# Worked example: formation energy, density and lattice parameter a of crystals of space group P3m1 that contain sulfur

This table gives calculated values of formation energy, density and lattice parameter a for 8 crystals of space group P3m1 that contain sulfur. The calculations were done with LDA in SIESTA. Only the mean atomic mass column was not calculated in this way: it is taken from the formula.

| crystal | formation energy (eV/atom) | density (g/cm³) | mean atomic mass (u) | a (Å) |
|---|---|---|---|---|
| Re4Te5SeS2 | 0.093 | 10.04 | 127.2 | 3.305 |
| ReWSe2S2 | −0.612 | 9.18 | 98.7 | 3.171 |
| HfTiSO | −2.231 | 8.99 | 68.6 | 3.065 |
| ZnHgTeS | −0.344 | 6.74 | 106.4 | 4.215 |
| ReWSn2S8 | −0.457 | 6.33 | 72.0 | 3.370 |
| Nb2Se3S | −1.004 | 6.15 | 75.8 | 3.386 |
| Hf2MoSnS8 | −1.223 | 5.82 | 69.0 | 3.496 |
| TiSnSe2S2 | −0.871 | 4.97 | 64.8 | 3.596 |

The lattice parameter a and the density tend to move in opposite directions in this table, although not without exception. Not every pair follows this. The density of Re4Te5SeS2 (10.04 g/cm³) is higher than that of HfTiSO (8.99 g/cm³), even though Re4Te5SeS2 has a larger lattice parameter a, 3.305 Å against 3.065 Å. The same thing happens with ZnHgTeS and Nb2Se3S. Although ZnHgTeS has a larger lattice parameter a than Nb2Se3S (4.215 Å versus 3.386 Å), its density is higher (6.74 g/cm³ versus 6.15 g/cm³). Of the crystals in the table, ZnHgTeS has the largest lattice parameter a, at 4.215 Å, and HfTiSO has the smallest, at 3.065 Å.